The table below gives calculated band gap and mean nearest-neighbour distance for 11 crystals of space group Cmcm that contain oxygen, obtained with PBE as implemented in SIESTA 5.4.2.

| crystal | band gap (eV) | mean nearest-neighbour distance (Å) |
|---|---|---|
| LaPO4 | 3.955 | 1.79 |
| NaVZnO4 | 3.287 | 1.84 |
| CrNiO4 | 0.369 | 1.72 |
| LiNbO3 | 3.202 | 1.92 |
| MgCrO4 | 2.308 | 1.73 |
| InCd2O | 0.000 | 2.55 |
| Ga2O3 | 0.886 | 1.99 |
| CaFeSO | 0.000 | 2.21 |
| NaVNiO4 | 1.027 | 1.83 |
| CdIrO3 | 0.000 | 2.08 |
| KLaCrO4 | 0.000 | 2.10 |

On the whole, band gap and mean nearest-neighbour distance move in opposite directions: where the band gap is larger, the mean nearest-neighbour distance tends to be smaller. One counter-example is NaVZnO4, whose band gap of 3.287 eV is larger than the 0.369 eV of CrNiO4. Even so, its mean nearest-neighbour distance is larger, at 1.84 Å compared with 1.72 Å. Likewise, LiNbO3 has a larger band gap than NaVNiO4 (3.202 eV versus 1.027 eV), whilst its mean nearest-neighbour distance is larger (1.92 Å versus 1.83 Å). Measured band gaps are usually larger than those obtained with PBE.